Computed values of density and net spin moment per atom: crystals that contain barium

Calculations with PBEsol in Quantum ESPRESSO gave the density and net spin moment per atom shown here for 8 crystals that contain barium.

```
crystal              density (g/cm³)  net moment per atom (μB)
Ba2NbRuO6 (Fm-3m)              7.183                       0.1
BaVSb2 (I4/mmm)                6.348                       0.0
Ba3FeN3 (P6_3/m)               5.607                       0.0
Ba2CuI2Cl4 (I4/mmm)            4.138                       0.0
Ba2TaFeO6 (P4/mmm)             7.631                       0.4
BaRu2PbO6 (I-42m)              8.597                       0.3
Ba2LaRuO6 (P-1)                6.582                       0.3
BaMnSb2 (I4/mmm)               6.290                       0.0
```

The highest density in the table belongs to BaRu2PbO6 (8.597 g/cm³), the lowest density to Ba2CuI2Cl4 (4.138 g/cm³). Where the density is higher, the net spin moment per atom is mostly larger as well. An exception is Ba2NbRuO6: its density is higher than that of Ba2LaRuO6 (7.183 g/cm³ against 6.582 g/cm³), but its net spin moment per atom is smaller (0.1 μB against 0.3 μB). Splitting the table into the 4 crystals that contain oxygen and the rest gives a mean density of 7.498 g/cm³ for the first group and 5.596 g/cm³ for the second.